The mean nearest-neighbour distance and band gap reported here for 14 crystals of space group P1 are calculated values. They were obtained with VASP 6.6.1, using PBEsol.

```
crystal         mean nearest-neighbour distance (Å)  band gap (eV)
TaNbSb2                                      2.7710          0.000
Sn6Te3SeS4                                   2.7537          0.000
CdHg4Te4Se                                   2.7396          0.000
Pt2Te3Se                                     2.6252          0.000
Pd4Te3Se4S                                   2.5352          0.000
Re2MoSe4                                     2.5157          0.944
Ga12BiSb2As3P6                               2.4047          0.000
Cd2GeSnP4                                    2.3979          0.000
Fe4SbAs3S4                                   2.2358          0.696
WMoS3O                                       2.1951          0.000
HfTiW2O8                                     2.0136          0.000
Ta2SbAsO8                                    1.9121          2.347
LuScSiGeO7                                   1.7659          4.551
Ba3GeSnB6O16                                 1.6082          3.392
```

In general, a larger band gap is accompanied by a smaller mean nearest-neighbour distance. Counter to this tendency, the mean nearest-neighbour distance of Re2MoSe4 (2.5157 Å) is larger than that of HfTiW2O8 (2.0136 Å), even though the band gap of Re2MoSe4 is larger (0.944 eV vs 0.000 eV). The mean nearest-neighbour distance ranges from 1.6082 Å for Ba3GeSnB6O16 to 2.7710 Å for TaNbSb2.

Band gaps from PBEsol tend to be smaller than measured band gaps.